Table of mean nearest-neighbour distance and band gap for crystals of space group Pmm2

This section collects mean nearest-neighbour distance and band gap for 6 crystals of space group Pmm2. All values are my own LDA results from the unnamed code. Calculations of this kind do not show whether all of these crystals can be made, and some of them exist only on paper.

| crystal | mean nearest-neighbour distance (Å) | band gap (eV) |
|---|---|---|
| SnPbSe2 | 2.949 | 0.000 |
| NiCu7Ag2Pd2 | 2.548 | 0.000 |
| NiCu7Ag2Pt2 | 2.555 | 0.000 |
| CaZr2PbO6 | 2.087 | 3.294 |
| BaZr2PbO6 | 2.162 | 3.390 |
| SrZr2PbO6 | 2.125 | 3.428 |

Crystals with a larger band gap mostly have a smaller mean nearest-neighbour distance. BaZr2PbO6 goes against this. Its band gap is larger than that of CaZr2PbO6 (3.390 eV against 3.294 eV), yet its mean nearest-neighbour distance is larger (2.162 Å against 2.087 Å). I find a mean band gap of 3.371 eV for the 3 crystals that contain zirconium and of 0.000 eV for the remainder. In the series CaZr2PbO6 3.294 eV, SrZr2PbO6 3.428 eV, BaZr2PbO6 3.390 eV, the band gap goes up at some steps and down at others.